# Results for crystals that contain oxygen: band gap, density and volume per atom

Using SIESTA 5.4.2 with PBE, I obtained the band gap, density and volume per atom of 18 crystals that contain oxygen, listed in the table below.

| crystal | structure | band gap (eV) | density (g/cm³) | volume per atom (Å³) |
|---|---|---|---|---|
| ScAl2GaO6 | Cm | 3.43 | 3.99 | 11.0 |
| ZrHfTi2O8 | I-4m2 | 3.36 | 5.46 | 12.5 |
| SrCaZr2O6 | P4/mmm | 3.21 | 4.68 | 14.4 |
| ScAl2InO6 | R3 | 3.19 | 4.98 | 10.3 |
| Lu2Ti2O7 | Fd-3m | 2.57 | 7.20 | 11.7 |
| BaSnO3 | P6_3/mmc | 2.30 | 5.90 | 17.1 |
| Na2Bi2SO3 | Imm2 | 1.55 | 5.38 | 21.0 |
| CsMoO3 | cubic perovskite | 0.00 | 6.76 | 13.6 |
| NaRuO2 | R-3m | 0.00 | 5.81 | 11.2 |
| RbScTa2O6 | I-42m | 0.00 | 7.74 | 12.6 |
| GaAuO2 | P3m1 | 0.00 | 8.80 | 14.1 |
| SrTaO3 | cubic perovskite | 0.00 | 7.82 | 13.4 |
| TiNbMo2O8 | Cmm2 | 0.00 | 5.62 | 11.3 |
| Ba2TaSnO6 | Fm-3m | 0.00 | 7.15 | 15.6 |
| La2BiO2 | I4/mmm | 0.00 | 7.13 | 24.2 |
| ScSn2BiO6 | Imm2 | 0.00 | 6.26 | 15.6 |
| CdHgIr2O6 | Amm2 | 0.00 | 11.09 | 11.9 |
| CdO | zinc blende | 0.00 | 6.27 | 17.0 |

In general, the band gap is smaller where the density is higher, though not in every case. For Lu2Ti2O7 and TiNbMo2O8, the trend is reversed: Lu2Ti2O7 has the higher density of the two (7.20 g/cm³ and 5.62 g/cm³), but the band gap of Lu2Ti2O7 (2.57 eV) is larger than that of TiNbMo2O8 (0.00 eV). A similar density does not imply a similar band gap, as Lu2Ti2O7 and Ba2TaSnO6 show: their densities are 7.20 g/cm³ and 7.15 g/cm³, their band gaps 2.57 eV and 0.00 eV. CdHgIr2O6 has the highest density in the table, at 11.09 g/cm³, while the lowest density, 3.99 g/cm³, belongs to ScAl2GaO6.